Entries: 11 crystals of space group P-43m. Columns: volume per atom and bulk modulus, as calculated with PBE in GPAW.

| crystal | volume per atom (Å³) | bulk modulus (GPa) |
|---|---|---|
| Hg4Te3S | 34.128 | 38 |
| Hg4TeSe3 | 32.258 | 40 |
| NaCaIn3P4 | 26.951 | 48 |
| GaIn3As4 | 28.007 | 52 |
| Ga3InAs4 | 25.331 | 59 |
| Ga3AlAs4 | 23.877 | 64 |
| Ge7C | 20.638 | 73 |
| Zn4S3O | 17.948 | 80 |
| HfSn3C4 | 16.392 | 129 |
| GaB3P4 | 13.979 | 131 |
| GeC7 | 7.263 | 319 |

- Where the bulk modulus is higher, the volume per atom is smaller in most cases.
- GaIn3As4 and NaCaIn3P4 run against this: GaIn3As4 has the higher bulk modulus (52 GPa against 48 GPa), yet its volume per atom is larger, 28.007 Å³ against 26.951 Å³.
- The mean volume per atom is 14.764 Å³ among the 3 crystals that contain carbon and 25.310 Å³ among the rest.